## Calculated change in volume per atom and distance to the site's neighbours of point defects in crystals that contain titanium

Using UPET 0.3.1, the change in volume per atom and distance to the site's neighbours of 14 point defects in crystals that contain titanium were calculated with PET-OMAD-S. The results are set out in the table below.

```
crystal,crystal structure,defect,change in volume (%),mean distance to neighbours (Å)
Ti5W3Si6Ge2,Pmm2,16.7% As,1.5,2.838
Ti2SiGe,P2/m,"Zn-doped, +1.5% biaxial strain in the (001) plane, cell of 24 atoms",-0.5,2.782
TiNbSi2,Immm,"Ta-doped, cell of 32 atoms",0.0,2.781
ZrTiSiGe,Pm,12.5% Al,0.7,2.718
TiPdGe,P-62m,"Sn-doped, cell of 27 atoms",2.1,2.687
TiTa2Si2,P4/mbm,"Al-doped, cell of 30 atoms",0.7,2.630
TiZnIr2,Heusler,7.69% W,0.3,2.616
Ti2Al2NiCu2Ir,P-4m2,"Zn-doped, cell of 32 atoms",0.5,2.594
Zr4TiCN4,Immm,12.5% O,0.3,2.336
HfTiNbC3,P3m1,11.1% Zr,0.1,2.282
Ti4CN3,Cmmm,8.33% F,1.1,2.268
Ti3Nb3Al2C4,P-3m1,16.7% Sc,1.3,2.184
Ti2N,rutile,6.25% Hf,1.8,2.145
TiMoN2,P-3m1,"C-doped, cell of 36 atoms",0.4,2.141
```

Looking down the column for distance to the site's neighbours, we find the largest value for Ti5W3Si6Ge2 with 16.7% As (2.838 Å) and the smallest for C-doped TiMoN2 (2.141 Å). In this table, change in volume per atom and distance to the site's neighbours show no clear relation to each other. If we separate the 4 crystals that contain nitrogen from the rest, we find a mean distance to the site's neighbours of 2.223 Å for them and of 2.611 Å for the others.